The table below lists density of states near the Fermi level, volume per atom and formation energy for 9 crystals of space group R3m. All values were calculated with r2SCAN in the unnamed plane-wave code. Calculations like these do not show whether all of these crystals can be made. Some of them exist only on paper.

```
crystal      DOS within 0.2 eV of the Fermi level (states/eV per atom)  volume per atom (Å³)  formation energy (eV/atom)
Sr2AgPt                                                           0.64                 35.21                       −0.49
SiSn2Pb                                                           0.09                 32.71                        0.20
In2CuAu2Sb                                                        0.35                 22.27                       −0.09
Ga2In2As3N                                                        0.08                 22.18                       −0.22
Ga4As2PN                                                          0.05                 19.18                       −0.28
Si3Ge2Sn2C3                                                       0.07                 16.78                        0.44
WGeC2                                                             0.33                 12.51                        0.57
ZrHfCN                                                            0.23                 12.32                       −1.57
VWCS                                                              0.69                 12.30                       −0.41
```

I see no clear relation between formation energy and volume per atom in this table. Split the table by whether the crystals contain carbon. The 4 that do average 13.48 Å³ in volume per atom, the others 26.31 Å³. Sr2AgPt comes out with the largest volume per atom, 35.21 Å³. At the other end is VWCS, with 12.30 Å³.